Here you will find calculated values of the degree of spin polarisation near the Fermi level and maximum atomic spin moment for 9 crystals that contain palladium. The calculations were done with LDA in VASP 6.6.1. All crystal structures in this set come from an earlier relaxation with PBE.

| crystal | structure | degree of spin polarisation (%) | max. spin moment of an atom (μB) |
|---|---|---|---|
| CoPdRu2 | P4/mmm | 5 | 0.9 |
| InFePd6 | P4/mmm | 17 | 3.2 |
| FeAuPd6 | P4/mmm | 28 | 3.2 |
| NiCuAgPd | Cm | 37 | 0.2 |
| Mn2CoPd | P4/mmm | 48 | 3.4 |
| NiAgAuPd | Cm | 52 | 0.4 |
| Fe2CoPd | P4/mmm | 62 | 2.8 |
| CoNi2Pd | P4/mmm | 66 | 1.7 |
| Ni5Pd3 | I4/mmm | 75 | 0.8 |

Of all crystals in the table, Ni5Pd3 has the highest degree of spin polarisation near the Fermi level (75 %) and CoPdRu2 the lowest (5 %). Knowing the degree of spin polarisation near the Fermi level of a crystal in this set does not tell you much about its maximum atomic spin moment.